Calculated maximum gap near the Fermi level, change in volume per atom and distance to the site's neighbours across point defects in crystals that contain gallium

Listed below are 8 point defects in crystals that contain gallium, each with its maximum gap near the Fermi level, change in volume per atom and distance to the site's neighbours as calculated with LDA in CP2K 2026.2.

```
crystal,crystal structure,defect,max. gap near the Fermi level (eV),change in volume (%),mean distance to neighbours (Å)
AlGa4P5,R3m,"Si-doped, cell of 30 atoms",1.2,0.693,2.370
AlGa5As2P4,P3m1,"Pb-doped, cell of 36 atoms",0.3,1.876,2.595
GaAs,zinc blende,"In-doped, cell of 54 atoms",0.4,0.855,2.564
GaIn3Se2S2,P3m1,"Te-doped, cell of 32 atoms",0.4,1.712,2.753
AlGa4As5,I-4,"Sn-doped, cell of 30 atoms",0.6,1.575,2.539
Ga3AlAs4,Pmm2,"In-doped, cell of 32 atoms",0.7,1.400,2.578
Ga2O3,R-3c,25% Cd,2.0,8.361,2.237
Al2GaIn2Sb5,Cm,25% Hg,0.3,-0.603,2.756
```

In general, a larger distance to the site's neighbours goes with a smaller maximum gap near the Fermi level, though not in every case. An exception appears with Te-doped GaIn3Se2S2 and Pb-doped AlGa5As2P4. Although Te-doped GaIn3Se2S2 has the larger distance to the site's neighbours (2.753 Å against 2.595 Å), its maximum gap near the Fermi level of 0.4 eV is larger than the 0.3 eV of Pb-doped AlGa5As2P4.